### Band gaps of crystals of space group Pmn2_1 that contain sulfur from calculation

This table holds calculated values, not measured ones: the band gaps of 9 crystals of space group Pmn2_1 that contain sulfur, obtained with r2SCAN+rVV10 in VASP. All structures come from an earlier relaxation with PBE+D3(BJ). The mean atomic mass is not a result of the calculations. It follows from the formula.

| crystal | band gap (eV) | mean atomic mass (u) |
|---|---|---|
| VWTeS3 | 0.000 | 76.4 |
| ReMoSeS3 | 0.000 | 76.2 |
| VMoTeS3 | 0.000 | 61.8 |
| WS2 | 0.000 | 82.7 |
| W2TeS3 | 0.789 | 98.6 |
| W2SeS3 | 0.941 | 90.5 |
| Sb2SeSI2 | 1.693 | 101.4 |
| BiSbS2I2 | 1.824 | 108.1 |
| Sb2S2IBr | 1.976 | 85.7 |

If I take the 3 crystals that contain antimony, their band gaps average 1.831 eV. For the rest of the table the average is 0.288 eV. A larger band gap usually goes with a higher mean atomic mass here. Compare Sb2S2IBr with W2TeS3. Although Sb2S2IBr has the larger band gap, 1.976 eV against 0.789 eV, its mean atomic mass of 85.7 u is lower than that of W2TeS3, 98.6 u.